For 9 crystals of four elements, we calculated the band gap on the k-point mesh, formation energy and maximum atomic spin moment with PBE+U, using VASP. The results are given below. Gaps under 0.1 eV are given as zero.

```
crystal,gap on the k-point mesh (eV),formation energy (eV/atom),max. spin moment of an atom (μB)
Ba2GdReO6 (Fm-3m),0.0,-3.016,6.9
NaCo4BiO7 (Cmc2_1),0.0,-1.415,2.6
KYMnO4 (Pbcm),0.0,-2.616,3.1
Sr2Fe2CuO5 (Immm),0.6,-2.030,3.6
NaVAsO4 (R-3),1.2,-2.032,2.6
CrNiAg2F7 (Imma),1.5,-2.205,2.9
CsNiGeO4 (P6_3),1.8,-1.648,2.1
Li2CrFeF7 (Imm2),2.7,-2.930,3.8
Cs3Fe2NiF9 (C2),3.9,-2.736,3.8
```

The formation energy is highest for NaCo4BiO7 (-1.415 eV/atom) and lowest for Ba2GdReO6 (-3.016 eV/atom). A larger maximum atomic spin moment is, in most cases, accompanied by a lower formation energy. The trend does not hold for Sr2Fe2CuO5 and CrNiAg2F7. Although the maximum atomic spin moment of Sr2Fe2CuO5 is larger (3.6 μB compared with 2.9 μB), its formation energy is higher, at -2.030 eV/atom against -2.205 eV/atom. Averaged over the 3 crystals that contain fluorine, the formation energy is -2.624 eV/atom, against -2.126 eV/atom for the other crystals.